The table below lists the calculated gap between filled and empty levels and maximum atomic spin moment of 6 point defects in crystals that contain silicon, obtained with PBEsol in Quantum ESPRESSO.

| crystal | crystal structure | defect | gap between filled and empty levels (eV) | max. spin moment of an atom (μB) |
|---|---|---|---|---|
| ScInSi2O7 | C2 | 14.3% N | 0.558 | 0.47 |
| ZnSiO3 | C2/m | O interstitial, cell of 31 atoms | 0.437 | 1.11 |
| Si3Ge3N8 | Cc | O-doped, cell of 28 atoms | 0.141 | 0.12 |
| Mg2SiSnO6 | R3 | Fe-doped, cell of 40 atoms | 0.000 | 1.62 |
| CoSi | P2_13 | 12.5% Fe | 0.000 | 0.40 |
| NaCaSiHO4 | P2_1 | Na vacancy, cell of 31 atoms | 0.000 | 0.07 |

Of all entries, Fe-doped Mg2SiSnO6 shows the largest maximum atomic spin moment (1.62 μB), while the Na vacancy in NaCaSiHO4 shows the smallest (0.07 μB). If the crystals are sorted by gap between filled and empty levels, the maximum atomic spin moment column does not follow in any clear way.